Films that contain magnesium: ionisation energy and band gap

The ionisation energy and band gap given here for 10 films that contain magnesium are computed values. They come from r2SCAN+rVV10 calculations carried out with VASP 6.6.1. Structural relaxation was done separately, using PBEsol.

| crystal | crystal structure | film | ionisation energy (eV) | band gap (eV) |
|---|---|---|---|---|
| LiMgN(101) | P4_2/mmc | 11.5 Å | 3.4 | 1.6 |
| CaMgSi(010) | – | 9 Å, Mg at the surface | 3.4 | 0.5 |
| CaMg2Sb2(0001) | P-3m1 | 22.4 Å | 4.0 | 1.4 |
| Mg2PCl(11-20) | P-6m2 | 11.2 Å | 5.1 | 2.0 |
| MgSnN2(11-20) | R3m | 6.8 Å | 5.3 | 0.7 |
| Mg5TeS4(100) | I-4m2 | 8.3 Å | 5.3 | 2.4 |
| MgO(10-10) | wurtzite | 14.3 Å | 5.7 | 3.4 |
| MgCd2Te3(010) | Imm2 | 13.7 Å | 5.8 | 2.1 |
| Mg4CdS5(100) | I-4m2 | 4.0 Å | 6.5 | 3.4 |
| MgZn4S5(100) | I-4 | 4.3 Å | 6.6 | 2.5 |

There is a tendency for band gap and ionisation energy to move in the same direction. Crystals with a larger band gap mostly show a higher ionisation energy. LiMgN(101) and MgSnN2(11-20) run against this trend. LiMgN(101) has the larger band gap (1.6 eV against 0.7 eV). Yet its ionisation energy is lower, at 3.4 eV against 5.3 eV. The 3 crystals that contain sulfur have a mean ionisation energy of 6.1 eV. For the others, the mean is 4.7 eV.